Calculated gap between filled and empty levels and defect formation energy of hydrogen interstitials in crystals that contain sulfur

The table lists the gap between filled and empty levels and defect formation energy of 9 hydrogen interstitials in crystals that contain sulfur, calculated with r2SCAN in VASP.

```
crystal,crystal structure,defect,gap between filled and empty levels (eV),defect formation energy (eV)
VSO5,P4/n,"H interstitial, cell of 29 atoms",0.661,-0.424
ZrSnS4,Imma,"H interstitial, cell of 25 atoms",0.000,0.136
Ge4Te3S,Cm,"H interstitial, cell of 33 atoms",0.000,0.986
CrCuS2,R3m,"H interstitial, cell of 29 atoms",0.048,1.010
Rb2MnS2,Ibam,"H interstitial, cell of 31 atoms",1.479,1.110
Cd5HgSeS5,P31m,"H interstitial, cell of 37 atoms",0.000,1.403
NaHS,P2_1/m,"H interstitial, cell of 37 atoms",0.848,2.064
Mg2SeS,R3m,"H interstitial, cell of 33 atoms",1.450,2.113
TiSnS4,Imma,"H interstitial, cell of 37 atoms",0.000,2.221
```

Within this table, defect formation energy does not follow gap between filled and empty levels in any evident way.

Defects are treated in the neutral charge state. Formation energies are given relative to the pure elements as reservoirs.